**Table of transverse speed of sound and Young's modulus for crystals of three elements**

Here we compare 14 crystals of three elements. For each one the table gives the transverse speed of sound and Young's modulus. The values come from PET-OMat-S calculations in UPET 0.3.1.

```
crystal   structure  transverse speed of sound (km/s)  Young's modulus (GPa)
CrMoC2     P6_3/mmc                             5.597                  582.3
Zr5HfN6       P-6m2                             4.139                  346.5
Ti2MnFe      P4/mmm                             3.363                  194.7
CaMg2N2       P-3m1                             5.005                  174.9
NbSiC2        P-4m2                             3.007                  120.7
ZrTaGe2        R-3m                             2.180                  115.2
ZrHf3Mn8       P3m1                             1.953                  110.1
LiMgPd2     Heusler                             2.269                   92.4
Al5CoNi         R3m                             2.821                   91.8
Ba2EuSi6      P-3m1                             2.562                   75.8
Zr2ZnPd      P4/mmm                             1.818                   72.5
In4AuPd      P4/mmm                             1.673                   65.4
Ag2SiTe3     Cmc2_1                             1.518                   34.4
BaSrMg4      P6_3mc                             1.751                   22.5
```

The transverse speed of sound of CrMoC2 is 5.597 km/s. This is the highest value here. The lowest value belongs to Ag2SiTe3, at 1.518 km/s. The table shows a trend. The Young's modulus is usually higher in crystals whose transverse speed of sound is higher. An exception is Al5CoNi against ZrTaGe2: Al5CoNi has the higher transverse speed of sound of the two (2.821 km/s against 2.180 km/s), yet its Young's modulus of 91.8 GPa is lower than that of ZrTaGe2 (115.2 GPa). Group the crystals. Those that contain palladium (3 of them) average 1.920 km/s in transverse speed of sound. The remaining ones average 3.081 km/s.